The table below lists the volume per atom and formation energy of 21 crystals of four elements, calculated with PET-MAD-S 1.6 in UPET 0.3.1. Unlike the other columns, the mean atomic mass is not obtained from the calculations but from the composition.

| crystal | structure | volume per atom (Å³) | mean atomic mass (u) | formation energy (eV/atom) |
|---|---|---|---|---|
| Cd5HgTeSe5 | Cm | 30.023 | 107.09 | −0.641 |
| AlGa3InSb5 | R3m | 30.222 | 95.98 | −0.229 |
| Zr3Ru2WSi3 | Amm2 | 16.129 | 82.66 | −0.879 |
| Ti3NbSi2Ge2 | Pm | 15.716 | 54.74 | −0.465 |
| NaLiGa2Te4 | P-42c | 31.934 | 84.97 | −0.718 |
| Ta2InSnS4 | P-6m2 | 21.016 | 90.46 | −1.003 |
| Ga2CuPS2 | I-4m2 | 19.222 | 49.68 | −0.650 |
| Al2Ga2InN5 | R3m | 11.795 | 37.83 | −0.880 |
| Be3InBi2P | P-6m2 | 21.626 | 84.40 | 0.170 |
| ZnSn3Te3Se | R3m | 38.868 | 110.41 | −0.269 |
| Be2CdHgS4 | P3m1 | 19.670 | 57.41 | −0.738 |
| KAl2TlH8 | Cmmm | 11.497 | 25.46 | −0.049 |
| CsRbClF | P4/mmm | 34.267 | 68.21 | −2.440 |
| Al2Ga3SbAs4 | R3m | 24.120 | 68.46 | −0.424 |
| Al6SbAs2P3 | C2 | 22.691 | 43.87 | −0.577 |
| AlGa2Sb2N | I-4m2 | 22.103 | 70.66 | 0.079 |
| Zn3Cd3Te4Se2 | Pm | 29.619 | 100.14 | −0.636 |
| KSc2AgS4 | P2/m | 21.425 | 45.64 | −1.711 |
| MgSnTeSe | P4/mmm | 26.899 | 87.40 | −0.698 |
| La2HfS2N2 | P-6m2 | 20.204 | 78.35 | −1.696 |
| Hf3Ti2NbN6 | Amm2 | 10.938 | 67.35 | −1.816 |

On the whole, the volume per atom is larger where the mean atomic mass is higher, though the tendency is not strict. Zr3Ru2WSi3 and Al6SbAs2P3 run against this tendency. Zr3Ru2WSi3 has the higher mean atomic mass of the two (82.66 u against 43.87 u), yet its volume per atom is smaller (16.129 Å³ against 22.691 Å³).

The mean volume per atom is 31.469 Å³ among the 5 crystals that contain tellurium and 20.165 Å³ among those that do not. CsRbClF and Hf3Ti2NbN6 have nearly the same mean atomic mass (68.21 u and 67.35 u) but clearly different values of the volume per atom (34.267 Å³ and 10.938 Å³).